## Calculated density of states near the Fermi level and minimum optical phonon frequency of crystals that contain copper

Calculations with PBEsol in VASP provided the density of states near the Fermi level and minimum optical phonon frequency of the 10 crystals that contain copper listed here.

```
crystal            DOS within 0.2 eV of the Fermi level (states/eV per atom)  min. optical phonon at Γ (cm⁻¹)
InCu4Pd (F-43m)                                                        0.325                             77.1
LiCu2N2 (I4/mmm)                                                       0.215                            -31.0
CoNi2Cu (Pmm2)                                                         1.141                            138.0
AlCu (Fd-3m)                                                           0.411                            127.9
Al2CuPt (P2/m)                                                         0.322                            106.2
CuRu3 (P4/mmm)                                                         1.229                            144.9
Cu2PtRh (I4/mmm)                                                       1.508                            111.3
CuAg (WC type)                                                         0.307                             94.7
Ga2CuIr (Heusler)                                                      0.405                             96.9
Cu2PF (P-4m2)                                                          0.251                             28.2
```

Crystals with a higher density of states near the Fermi level mostly have a higher minimum optical phonon frequency as well. Cu2PtRh and CoNi2Cu run against this tendency. The density of states near the Fermi level is 1.508 states/eV per atom for Cu2PtRh and 1.141 states/eV per atom for CoNi2Cu, but the minimum optical phonon frequency of Cu2PtRh, 111.3 cm⁻¹, is lower than that of CoNi2Cu, 138.0 cm⁻¹. Negative entries in the phonon table denote imaginary frequencies. Their presence indicates that the structure is not stable in this form.